# Computed density of states near the Fermi level, degree of spin polarisation near the Fermi level, maximum atomic spin moment and mean nearest-neighbour distance of crystals of four elements

Below are 8 crystals of four elements with their density of states near the Fermi level, degree of spin polarisation near the Fermi level, maximum atomic spin moment and mean nearest-neighbour distance. All values are calculated: WC, run in SIESTA 5.4.2.

| crystal | DOS within 0.2 eV of the Fermi level (states/eV per atom) | degree of spin polarisation (%) | max. spin moment of an atom (μB) | mean nearest-neighbour distance (Å) |
|---|---|---|---|---|
| Mn2Cd2Te3Se (P3m1) | 0.3 | 6 | 4.499 | 2.86 |
| In2Co2NiAu (P3m1) | 0.9 | 45 | 0.979 | 2.63 |
| FeCoNiPd (P2/m) | 0.9 | 68 | 2.899 | 2.53 |
| Cr4Sn2CN (P-3m1) | 0.7 | 11 | 1.113 | 2.20 |
| Mn4Sn2CN (P-3m1) | 0.8 | 47 | 2.107 | 2.19 |
| Mg2ZnCuO4 (R3m) | 0.4 | 100 | 0.569 | 2.11 |
| TiCrPb2O6 (P4/mmm) | 0.3 | 100 | 1.859 | 2.09 |
| TiMnPb2O6 (P4/mmm) | 0.2 | 93 | 2.657 | 2.08 |

Of all entries, Mn2Cd2Te3Se has the largest mean nearest-neighbour distance (2.86 Å) and TiMnPb2O6 the smallest (2.08 Å). A higher degree of spin polarisation near the Fermi level tends to go with a smaller mean nearest-neighbour distance, though not in every case. Mg2ZnCuO4 and TiMnPb2O6 go against this. Mg2ZnCuO4 has the higher degree of spin polarisation near the Fermi level (100 % against 93 %), yet its mean nearest-neighbour distance is larger: 2.11 Å against 2.08 Å.